## Crystals that contain oxygen: band gaps

VASP calculations with rev-vdW-DF2 gave the band gaps of the 13 crystals that contain oxygen in the table. Relaxation of the structures had been done earlier, with PBE. The mean atomic mass follows directly from each formula and is not an output of the calculations.

| crystal | band gap (eV) | mean atomic mass (u) |
|---|---|---|
| Cs2PbO3 (Cmc2_1) | 1.411 | 86.8 |
| HfO2 (P4_2/nmc) | 4.513 | 70.2 |
| HfWO5 (Pm) | 0.623 | 63.2 |
| Hf3GeO8 (P2/m) | 2.382 | 61.3 |
| Ba2YZn4O8 (Cmmm) | 0.000 | 50.2 |
| Zr3HfO8 (I-42m) | 4.134 | 48.3 |
| ZnSnO3 (P2/c) | 0.000 | 46.4 |
| GeSn3O8 (P2/m) | 0.624 | 46.4 |
| ZrO2 (P2_1/c) | 3.628 | 41.1 |
| NbCuO3 (C2/m) | 1.061 | 40.9 |
| ZrHfSi2O8 (I-4m2) | 4.699 | 37.8 |
| LiNbO3 (R-3c) | 2.486 | 29.6 |
| VO2 (P4_2/mnm) | 0.000 | 27.6 |

With almost equal mean atomic masses, 41.1 u for ZrO2 and 40.9 u for NbCuO3, the two crystals still differ clearly in band gap: 3.628 eV against 1.061 eV. A plot of band gap against mean atomic mass for these crystals would show scatter rather than a trend. If the table is split, the 3 crystals that contain zirconium come to a mean band gap of 4.154 eV, the rest to 1.310 eV.